Calculated mean nearest-neighbour distance, elastic constant C12 and Young's modulus for crystals of three elements

The table below lists mean nearest-neighbour distance, elastic constant C12 and Young's modulus for 16 crystals of three elements, calculated with HSE06 in VASP. Mean atomic mass comes directly from the chemical formula, not from the calculations.

\begin{tabular}{lrrrr}
\hline
crystal & mean atomic mass (u) & mean nearest-neighbour distance (Å) & C12 (GPa) & Young's modulus (GPa) \\
\hline
B2AsN (P-4m2) & 28 & 1.772 & 66.85 & 435.47 \\
TaIrSi (half-Heusler) & 134 & 2.555 & 187.21 & 266.17 \\
NbRuAs (half-Heusler) & 90 & 2.553 & 166.95 & 217.59 \\
ZrIrSb (half-Heusler) & 135 & 2.729 & 117.01 & 213.87 \\
CuScO2 (R-3m) & 35 & 1.908 & 70.69 & 132.08 \\
ZrSiS4 (I4\_1/amd) & 41 & 2.200 & 30.63 & 113.31 \\
CdGeP2 (I-42d) & 62 & 2.392 & 54.45 & 102.07 \\
AlAgS2 (P3m1) & 50 & 2.411 & 52.48 & 90.85 \\
GaCuSe2 (I-42d) & 73 & 2.430 & 50.68 & 80.50 \\
ScInS2 (R-3m) & 56 & 2.737 & 26.09 & 73.13 \\
CdSiSb2 (I-42d) & 96 & 2.647 & 38.52 & 69.83 \\
AgGaS2 (P3m1) & 60 & 2.445 & 71.39 & 52.31 \\
AlAgTe2 (P-4m2) & 98 & 2.685 & 23.29 & 46.63 \\
ScCuS2 (R-3m) & 43 & 2.253 & 33.14 & 39.23 \\
CsPbBr3 (cubic perovskite) & 116 & 3.228 & 6.74 & 22.51 \\
LiPbBr3 (cubic perovskite) & 91 & 3.199 & 5.74 & 17.44 \\
\hline
\end{tabular}

The table shows a tendency for Young's modulus to be higher where elastic constant C12 is higher. AgGaS2 and ZrSiS4 run against this tendency. AgGaS2 has the higher elastic constant C12, 71.39 GPa against 30.63 GPa, yet its Young's modulus is lower: 52.31 GPa against 113.31 GPa. The same deviation appears for ZrIrSb and B2AsN. With 117.01 GPa against 66.85 GPa, the elastic constant C12 of ZrIrSb is higher. Its Young's modulus, 213.87 GPa, is nevertheless lower than that of B2AsN, 435.47 GPa.